### Calculated density and minimum optical phonon frequency across crystals of space group P-62m

Calculations with PET-MAD-S 1.6 in UPET supply the density and minimum optical phonon frequency of the 12 crystals of space group P-62m gathered in the following table. The mean atomic mass is given by the chemical formula alone and was not calculated.

| crystal | density (g/cm³) | min. optical phonon at Γ (cm⁻¹) | mean atomic mass (u) |
|---|---|---|---|
| CaBPF10 | 2.9 | −53.60 | 21 |
| SrBPF10 | 3.1 | −49.23 | 25 |
| Y3SiF5 | 4.1 | 74.28 | 43 |
| K5LiSe3 | 2.3 | 36.00 | 49 |
| TiRuC | 8.1 | 131.87 | 54 |
| Rb5CuSe3 | 3.4 | 17.72 | 81 |
| Rb5AgSe3 | 3.5 | 14.84 | 86 |
| LuRuB | 11.3 | 49.99 | 96 |
| Rb5AuSe3 | 3.8 | 16.87 | 96 |
| HfRuC | 13.0 | 119.98 | 97 |
| Ta2WN3 | 14.5 | 145.40 | 98 |
| Ti3In3Ir2 | 10.2 | 79.36 | 109 |

- A higher density is, for the most part, accompanied by a higher minimum optical phonon frequency.
- One exception is Rb5AgSe3: its density is higher than that of K5LiSe3 (3.5 g/cm³ against 2.3 g/cm³), yet its minimum optical phonon frequency, 14.84 cm⁻¹, is lower than that of K5LiSe3, 36.00 cm⁻¹.
- In the comparison of LuRuB with TiRuC, the tendency is also broken. Here LuRuB shows the higher density, 11.3 g/cm³ as opposed to 8.1 g/cm³, but a minimum optical phonon frequency of 49.99 cm⁻¹ that is lower than the 131.87 cm⁻¹ of TiRuC.
- Splitting the table, the 3 crystals that contain boron average −17.61 cm⁻¹ in minimum optical phonon frequency, and the rest 70.70 cm⁻¹.
- The minimum optical phonon frequency shows no consistent trend across the series Rb5CuSe3 17.72 cm⁻¹, Rb5AgSe3 14.84 cm⁻¹, Rb5AuSe3 16.87 cm⁻¹.

A negative phonon frequency in the table should be read as an imaginary one. It follows that a structure showing such a frequency is not stable in its present form.